### Log entry: mean nearest-neighbour distance, band gap and surface energy of films with (110) faces

The table below lists mean nearest-neighbour distance, band gap and surface energy for 10 films with (110) faces, all calculated with r2SCAN in VASP.

```
crystal         crystal structure    film  mean nearest-neighbour distance (Å)  band gap (eV)  surface energy (J/m²)
V2RuMo(110)               Heusler   4.2 Å                                 2.44           0.00                  2.878
AlGaNi2(110)              Heusler   4.1 Å                                 2.47           0.00                  1.587
TiAu4(110)                   I4/m   9.1 Å                                 2.77           0.00                  1.290
RuGe(110)               CsCl type  12.7 Å                                 2.55           0.00                  1.376
ReMoTe2S2(110)               Imm2  15.0 Å                                 2.48           0.00                  0.458
PtRu(110)                  P4/mmm  11.4 Å                                 2.66           0.00                  2.615
MgSiAs2(110)                I-42d   6.3 Å                                 2.38           0.61                  0.753
CuInS2(110)                 I-42d   3.9 Å                                 2.31           1.76                  0.443
CdS(110)              zinc blende   6.2 Å                                 2.49           2.16                  0.490
GaCuSe2(110)                I-42d   4.0 Å                                 2.34           2.30                  0.358
```

The surface energy of V2RuMo(110) is highest in the table at 2.878 J/m², while that of GaCuSe2(110) is lowest at 0.358 J/m². Roughly speaking, surface energy runs against band gap: a larger band gap mostly goes with a lower surface energy. Not every pair follows it. For MgSiAs2(110) the band gap is 0.61 eV and for ReMoTe2S2(110) it is 0.00 eV, but the surface energy of MgSiAs2(110) (0.753 J/m²) is higher than that of ReMoTe2S2(110) (0.458 J/m²). Mean surface energy: 2.290 J/m² for the 3 crystals that contain ruthenium, 0.768 J/m² for all others.